The following table covers 15 crystals of space group P3m1. Their maximum atomic spin moments are not measured values but results of r2SCAN calculations that I carried out with VASP 6.6.1. Before these calculations, I relaxed the crystal structures with PBE. The mean atomic mass is fixed by the formula of each crystal and is therefore not a calculated result.

```
crystal      mean atomic mass (u)  max. spin moment of an atom (μB)
CoPdPt                     120.14                              2.19
NiCu3PtIr                  106.11                              0.80
EuSnSbN                    101.61                              6.54
NiCu2Ir                     94.50                              0.76
EuSnAsN                     89.90                              6.54
NiRu                        79.88                              0.66
EuSnPN                      78.91                              6.32
EuSnN2                      74.67                              6.27
Cr2W2P3N                    72.33                              2.78
MnFeCo9Pt                   69.69                              3.52
MnCd4S5                     66.49                              4.45
TiCo6Si3Ge3                 54.12                              1.00
TiMoCN                      42.46                              0.73
Co2NCl                      41.83                              2.06
ZnCoO2                      39.08                              2.63
```

I find no clear connection between the mean atomic mass and the maximum atomic spin moment of these crystals. Crystals that contain europium, of which there are 4, average 6.42 μB in maximum atomic spin moment, while the others average 1.96 μB.